We calculate the layer spacing, interlayer binding energy, mean nearest-neighbour distance and density of states near the Fermi level of 6 sheets that contain selenium with PBE+D3(BJ), using VASP, and collect the results in the table below.

```
crystal                           form  layer spacing (Å)  binding energy of the two layers (J/m²)  mean nearest-neighbour distance (Å)  DOS within 0.2 eV of the Fermi level (states/eV per atom)
InAuSe2           parallel, Au over Se               6.83                                   0.3543                                2.581                                                        0.2
NbSe2             parallel, Se over Se               6.74                                   0.3931                                2.596                                                        0.9
HfTeSe         turned 180°, Te over Hf               6.52                                   0.3936                                2.736                                                        0.2
SnTeSe            parallel, Te over Te               6.18                                   0.4032                                2.827                                                        0.3
NbSeS    turned 180°, Se over a hollow               5.98                                   0.5884                                2.509                                                        0.9
NiPtSe2        turned 180°, Se over Pt               6.38                                   0.7240                                2.372                                                        0.6
```

In general, a higher interlayer binding energy goes with a smaller layer spacing in this table. NiPtSe2 and SnTeSe go against the tendency. The interlayer binding energy of NiPtSe2 is higher (0.7240 J/m², compared with 0.4032 J/m²), and still its layer spacing is larger: 6.38 Å compared with 6.18 Å.